**Comparing band gaps across crystals of space group C2/m that contain silicon**

We use GPAW with PBEsol to calculate the band gaps of 6 crystals of space group C2/m that contain silicon. The table shows the results. The crystal structures come from an earlier relaxation with LDA. Unlike the other columns, the mean atomic mass is not a calculated result but follows from the formula.

```
crystal     mean atomic mass (u)  band gap (eV)
ZrSiGe2Te8                   107          0.000
ZrSiGe2Se8                    75          0.000
CoNiSi4                       38          0.000
In2Si2O7                      36          3.080
Si3SnO8                       28          3.598
Sc2Si2O7                      23          4.500
```

For the band gap, we find a mean of 3.726 eV among the 3 crystals that contain oxygen and a mean of 0.000 eV among the others. Most crystals follow one pattern here: the higher the mean atomic mass, the smaller the band gap.